Using UPET with PET-OMat-S, distance to the site's neighbours and substitution energy were computed for 8 aluminium-doped crystals, and these values make up the table below.

| crystal | crystal structure | defect | mean distance to neighbours (Å) | substitution energy (eV) |
|---|---|---|---|---|
| ReB2 | P6_3/mmc | Al-doped, cell of 24 atoms | 2.03 | 3.3 |
| ScTaFe2 | Heusler | Al-doped, cell of 32 atoms | 2.73 | 0.3 |
| Si2GeSnC2 | P3m1 | Al-doped, cell of 36 atoms | 1.97 | 0.1 |
| Hf2SiC | Pmn2_1 | Al-doped, cell of 32 atoms | 2.91 | 0.7 |
| PbTiO3 | I4/m | Al-doped, cell of 40 atoms | 1.90 | -2.4 |
| Cd2SnO4 | Pbam | Al-doped, cell of 28 atoms | 1.99 | -1.3 |
| ZnGa2S4 | I-4 | Al-doped, cell of 35 atoms | 2.30 | -0.5 |
| MgZn3Cd2O6 | P3m1 | Al-doped, cell of 36 atoms | 1.80 | -4.6 |

As a rule, though not without exceptions, a higher substitution energy goes together with a larger distance to the site's neighbours in this table. Compare Al-doped ReB2 with Al-doped ScTaFe2. With 3.3 eV against 0.3 eV, Al-doped ReB2 has the higher substitution energy, and still its distance to the site's neighbours is smaller: 2.03 Å against 2.73 Å.